### Calculated distance to the site's neighbours and change in volume per atom for point defects in crystals that contain tin

For 9 point defects in crystals that contain tin, distance to the site's neighbours and change in volume per atom were calculated with CHGNet 0.3.0+D3(BJ) in the chgnet package, and the table gives the results.

| crystal | crystal structure | defect | mean distance to neighbours (Å) | change in volume (%) |
|---|---|---|---|---|
| ZrSnS4 | P-3m1 | 25% Nb | 2.51 | −1.96 |
| SnSeS | P3m1 | 12.5% Nb | 2.55 | −1.35 |
| SnS2 | CdI2 type | 5.56% P, −1.6% biaxial strain in the (0001) plane | 2.57 | 0.09 |
| TiSnSeS3 | P3m1 | 8.33% As | 2.67 | −1.84 |
| HfSnSe3S | P3m1 | As-doped, cell of 24 atoms | 2.69 | 0.39 |
| Sn3Se4S2 | P-3m1 | Cl-doped, cell of 36 atoms | 2.73 | 0.65 |
| Sn2SeS3 | Cm | 8.33% Cl | 2.77 | 0.76 |
| TiSnS4 | P-3m1 | 25% Cl | 2.83 | 3.94 |
| Sn4Se3S5 | P3m1 | 25% Bi | 2.90 | 1.85 |

Of all entries, TiSnS4 with 25% Cl has the largest change in volume per atom (3.94 %) and ZrSnS4 with 25% Nb the smallest (−1.96 %). Broadly, distance to the site's neighbours rises with change in volume per atom. The tendency fails for SnSeS with 12.5% Nb and TiSnSeS3 with 8.33% As: change in volume per atom −1.35 % against −1.84 %, distance to the site's neighbours 2.55 Å against 2.67 Å. The crystal with the larger change in volume per atom, SnSeS with 12.5% Nb, has the smaller distance to the site's neighbours.